**Table of maximum shift of a host atom, defect formation energy and outward shift of the neighbours for point defects in crystals that contain indium**

Below are the calculated maximum shift of a host atom, defect formation energy and outward shift of the neighbours of 15 point defects in crystals that contain indium. All values come from PBEsol calculations in VASP 6.6.1.

| crystal | crystal structure | defect | max. shift of a host atom (Å) | defect formation energy (eV) | mean outward shift of neighbours (Å) |
|---|---|---|---|---|---|
| MnInNi2 | Heusler | Mn vacancy, cell of 31 atoms | 0.05 | 1.47 | 0.043 |
| YSc3InN5 | R3m | Y-on-Sc antisite (site 2 of 3), cell of 30 atoms | 0.08 | 0.52 | 0.071 |
| YScInN3 | P3m1 | In vacancy, cell of 23 atoms | 0.13 | 5.20 | 0.118 |
| GaIn5P6 | P3m1 | Ga-on-P antisite (site 1 of 6), cell of 36 atoms | 0.14 | 2.11 | 0.052 |
| ScInN2 | P-3m1 | Sc vacancy (site 1 of 2), cell of 35 atoms | 0.17 | 9.23 | 0.159 |
| Sc2InN3 | C2/m | N vacancy (site 2 of 4), cell of 23 atoms | 0.22 | 2.57 | 0.006 |
| AlInCu2Se4 | I-4 | In vacancy, cell of 31 atoms | 0.22 | 2.38 | −0.217 |
| In4AsP3 | Amm2 | In-on-P antisite (site 2 of 2), cell of 32 atoms | 0.24 | 2.27 | 0.173 |
| In3AsP2 | Pmm2 | P vacancy (site 1 of 3), cell of 23 atoms | 0.29 | 2.30 | −0.256 |
| AlGaIn2O6 | Cm | O vacancy (site 4 of 6), cell of 29 atoms | 0.30 | 4.43 | −0.298 |
| Al5In3N8 | P3m1 | N vacancy (site 1 of 8), cell of 47 atoms | 0.32 | 4.16 | 0.044 |
| InBP2 | R3m | P vacancy (4-fold site), cell of 27 atoms | 0.42 | −0.46 | 0.325 |
| AlInBiAs | Pmm2 | Bi-on-Al antisite, cell of 32 atoms | 0.44 | 1.11 | 0.296 |
| LiInO | P4/mmm | In vacancy, cell of 23 atoms | 0.47 | 1.18 | 0.266 |
| Al2In3As2P3 | Cm | In vacancy (site 1 of 3), cell of 29 atoms | 0.49 | 3.71 | −0.374 |

Within this set, knowing the maximum shift of a host atom of a crystal says little about its defect formation energy. The largest maximum shift of a host atom belongs to the In vacancy in Al2In3As2P3 (0.49 Å). The smallest belongs to the Mn vacancy in MnInNi2 (0.05 Å). Crystals that contain scandium, 4 in this table, reach a mean maximum shift of a host atom of 0.15 Å. The remaining crystals have a mean of 0.31 Å. Only neutral defects are considered, and their energies assume exchange of atoms with the pure elements.